Computed substitution energy and distance to the site's neighbours of phosphorus-doped crystals

The table below lists the substitution energy and distance to the site's neighbours of 13 phosphorus-doped crystals, all calculated with MACE-MPA-0 in MACE.

```
crystal     crystal structure                            defect  substitution energy (eV)  mean distance to neighbours (Å)
Ge                    diamond         P-doped, cell of 32 atoms                       0.1                            2.407
CdSiN2                 Pna2_1         P-doped, cell of 32 atoms                       2.3                            2.172
MoS2                        –  P-doped, sheet, cell of 36 atoms                       1.5                            2.441
Ga5SbAs4                   Cm         P-doped, cell of 30 atoms                      -0.2                            2.403
ZrHfAs2                 P-6m2         P-doped, cell of 32 atoms                      -0.2                            2.725
TaSiC2                   P3m1         P-doped, cell of 36 atoms                      -0.6                            2.354
SiGe4                   I-4m2         P-doped, cell of 30 atoms                       0.0                            2.421
ZrAs                 P6_3/mmc         P-doped, cell of 32 atoms                      -0.6                            2.597
Zr3O                     R-3c         P-doped, cell of 32 atoms                       3.9                            2.489
Si                       C2/m         P-doped, cell of 32 atoms                       0.0                            2.390
SiSeS                       –  P-doped, sheet, cell of 36 atoms                       1.0                            2.307
Si3C                     P3m1         P-doped, cell of 32 atoms                       0.0                            2.302
Ga2Ag2Te3S                 C2         P-doped, cell of 32 atoms                       0.7                            2.422
```

The substitution energy did not follow the distance to the site's neighbours in any clear way across these crystals. The 3 crystals that contain arsenic had a mean substitution energy of -0.3 eV, against 0.9 eV for the remaining crystals. We considered neutral defects only, and their energies assumed that atoms were exchanged with the pure elements.